# Substitution energy and density of states near the Fermi level of point defects in crystals that contain zirconium, calculated

The table gives substitution energy and density of states near the Fermi level of 11 point defects in crystals that contain zirconium. These are calculated values, obtained with PBEsol in GPAW.

| crystal | crystal structure | defect | substitution energy (eV) | DOS within 0.4 eV of the Fermi level (states/eV per atom) |
|---|---|---|---|---|
| Zr2SeC | R-3m | Pb-doped, cell of 28 atoms | 4.74 | 0.300 |
| ZrHf2TiN4 | I4/mmm | C-doped, cell of 32 atoms | 1.59 | 0.345 |
| Zr2InC | P6_3/mmc | Zn-doped, cell of 32 atoms | 1.07 | 0.405 |
| ZrTiTa2N4 | Pmm2 | Nb-doped, −1% biaxial strain in the (001) plane, cell of 32 atoms | 0.94 | 0.346 |
| ZrRuP | Pnma | As-doped, cell of 24 atoms | 0.93 | 0.556 |
| ZrGa3 | I4/mmm | Nb-doped, cell of 36 atoms | 0.69 | 0.281 |
| ZrTi3Si8 | Cm | Hf-doped, cell of 24 atoms | 0.12 | 0.278 |
| ZrCuSi2 | P4/nmm | Ge-doped, cell of 32 atoms | 0.07 | 0.343 |
| ZrAu2 | I4/mmm | Pd-doped, cell of 27 atoms | -0.57 | 0.478 |
| Zr2Ga | I4/mcm | Si-doped, cell of 24 atoms | -1.05 | 0.921 |
| Zr3HfCN3 | P3m1 | F-doped, cell of 32 atoms | -2.70 | 0.266 |

The substitution energy does not follow the density of states near the Fermi level in any clear way in this set. Si-doped Zr2Ga has the highest density of states near the Fermi level in the table, at 0.921 states/eV per atom. F-doped Zr3HfCN3 has the lowest, at 0.266 states/eV per atom.